Calculations with RPBE in GPAW gave the effective hole masses of the 6 crystals that contain silicon in this table. The mean atomic mass follows directly from the formula and is not a calculated value.

| crystal | structure | mean atomic mass (u) | hole mass (mₑ) |
|---|---|---|---|
| SiC | wurtzite | 20.0 | 0.692 |
| Si5SnC6 | P31m | 27.6 | 0.632 |
| TiSiO4 | Cmmm | 23.3 | 2.016 |
| HfSiC2 | P3m1 | 57.6 | 0.906 |
| Si5PbC6 | P31m | 35.0 | 0.611 |
| TiSiC2 | P3m1 | 25.0 | 0.423 |

The largest effective hole mass belongs to TiSiO4, at 2.016 mₑ, and the smallest effective hole mass to TiSiC2, at 0.423 mₑ. The mean atomic mass gives no clear guide to the effective hole mass here.